### Table of minimum direct gaps for crystals that contain arsenic

Listed below are 10 crystals that contain arsenic with their minimum direct gaps, as obtained from MS2 calculations in GPAW 26.7.0. The geometries are those obtained from an earlier relaxation with PBEsol. No calculation is required for the mean atomic mass, which is fixed by the formula.

```json
[
  {"crystal": "In3As2P", "structure": "P3m1", "minimum direct gap (eV)": 0.27, "mean atomic mass (u)": 87.55},
  {"crystal": "PbAs2O6", "structure": "P-31m", "minimum direct gap (eV)": 2.82, "mean atomic mass (u)": 50.34},
  {"crystal": "Al8SbAs7", "structure": "Pmm2", "minimum direct gap (eV)": 1.34, "mean atomic mass (u)": 53.88},
  {"crystal": "Ga2AsP", "structure": "C2/m", "minimum direct gap (eV)": 1.01, "mean atomic mass (u)": 61.34},
  {"crystal": "SrAs2O6", "structure": "P-31m", "minimum direct gap (eV)": 4.25, "mean atomic mass (u)": 37.05},
  {"crystal": "InCuAsCl", "structure": "R3m", "minimum direct gap (eV)": 0.30, "mean atomic mass (u)": 72.18},
  {"crystal": "AlGaAsP", "structure": "Pmm2", "minimum direct gap (eV)": 1.75, "mean atomic mass (u)": 50.65},
  {"crystal": "GaAlAs2", "structure": "Cm", "minimum direct gap (eV)": 1.69, "mean atomic mass (u)": 61.64},
  {"crystal": "Al4SbAsP2", "structure": "Pmm2", "minimum direct gap (eV)": 1.04, "mean atomic mass (u)": 45.82},
  {"crystal": "Ga2In2As3P", "structure": "Pm", "minimum direct gap (eV)": 0.51, "mean atomic mass (u)": 78.10}
]
```

Of all entries, SrAs2O6 has the largest minimum direct gap, at 4.25 eV, and In3As2P the smallest, at 0.27 eV. A tendency is seen for the minimum direct gap to be smaller where the mean atomic mass is higher. Against this tendency, the minimum direct gap of AlGaAsP (1.75 eV) is larger than that of Al4SbAsP2 (1.04 eV), even though the mean atomic mass of AlGaAsP (50.65 u) is higher than that of Al4SbAsP2 (45.82 u). The average minimum direct gap differs between the 3 crystals that contain indium (0.36 eV) and the rest of the table (1.99 eV).

Whether each of these crystals can actually be made is not established by such calculations, and some are known only on paper.